## Calculated elastic constant C12, volume per atom, elastic constant C13 and Young's modulus of crystals that contain antimony

For 10 crystals that contain antimony, we worked out the elastic constant C12, volume per atom, elastic constant C13 and Young's modulus. The method was PET-OMat-S, and the program was UPET. The table shows the values.

| crystal | structure | C12 (GPa) | volume per atom (Å³) | C13 (GPa) | Young's modulus (GPa) |
|---|---|---|---|---|---|
| CuRhSbAs | P3m1 | 91.4 | 18.227 | 76 | 52 |
| Li2BiSbO6 | P4/m | 127.6 | 12.476 | 32 | 149 |
| Ag2AuSb | P3m1 | 83.0 | 20.345 | 64 | 16 |
| Al2In2SbAs3 | R3m | 32.0 | 27.957 | 30 | 66 |
| Ba2VSbO6 | P4/mmm | 80.2 | 14.054 | 73 | 223 |
| Ga3In4Sb7 | R3m | 25.2 | 33.773 | 19 | 50 |
| Mn2NiAgSb2 | R3m | 69.0 | 19.766 | 63 | 69 |
| HfTiSbP | P6_3mc | 71.0 | 19.451 | 88 | 171 |
| Ca2Hg2SbAs | P4mm | 9.9 | 31.508 | 15 | 32 |
| BaTi2Sb2S | P4/mmm | 24.9 | 24.762 | 32 | 71 |

The highest elastic constant C12 belongs to Li2BiSbO6, with 127.6 GPa. The lowest elastic constant C12 belongs to Ca2Hg2SbAs, with 9.9 GPa. There is a trend in the table. Crystals with a larger volume per atom tend to have a lower elastic constant C12. Ag2AuSb and HfTiSbP go against this trend. The volume per atom of Ag2AuSb is larger (20.345 Å³ against 19.451 Å³). But its elastic constant C12 is higher (83.0 GPa against 71.0 GPa).